## Mean nearest-neighbour distance and formation energy of crystals that contain lithium

For 10 crystals that contain lithium, the table gives the mean nearest-neighbour distance and formation energy that PET-OMAD-S calculations in UPET yield. The mean atomic mass in the table follows from the formula rather than from the calculations.

| crystal | structure | mean atomic mass (u) | mean nearest-neighbour distance (Å) | formation energy (eV/atom) |
|---|---|---|---|---|
| LiSc2Pt | Heusler | 73 | 2.820 | -0.77 |
| Li3MgTl4 | P-4m2 | 108 | 3.062 | -0.13 |
| NaLi7Se4 | P-43m | 32 | 2.599 | -1.21 |
| LiAlS2 | Pmmm | 25 | 2.362 | -0.89 |
| KLiAg6Se4 | Cm | 84 | 2.678 | -0.33 |
| Li2CdPt | F-43m | 80 | 2.725 | -0.42 |
| Li2PdBr4 | P4/mmm | 63 | 2.595 | -1.02 |
| LiCuI2 | Pmn2_1 | 81 | 2.619 | -0.78 |
| LiAg3Se2 | C2/m | 81 | 2.616 | -0.31 |
| LiLuCu2 | Heusler | 77 | 2.767 | -0.03 |

Of all entries, LiLuCu2 has the highest formation energy, at -0.03 eV/atom, and NaLi7Se4 the lowest formation energy, at -1.21 eV/atom. Crystals with a larger mean nearest-neighbour distance mostly have a higher formation energy as well. The tendency does not hold for LiSc2Pt and LiAg3Se2. Although LiSc2Pt has a larger mean nearest-neighbour distance (2.820 Å against 2.616 Å), its formation energy is lower than that of LiAg3Se2 (-0.77 eV/atom against -0.31 eV/atom). The comparison of NaLi7Se4 with LiAlS2 shows the same kind of departure. With 2.599 Å against 2.362 Å, NaLi7Se4 has the larger mean nearest-neighbour distance, but its formation energy of -1.21 eV/atom is lower than that of LiAlS2, which is -0.89 eV/atom. Li2PdBr4 and LiAg3Se2 have nearly the same mean nearest-neighbour distance (2.595 Å and 2.616 Å) but clearly different formation energies (-1.02 eV/atom and -0.31 eV/atom).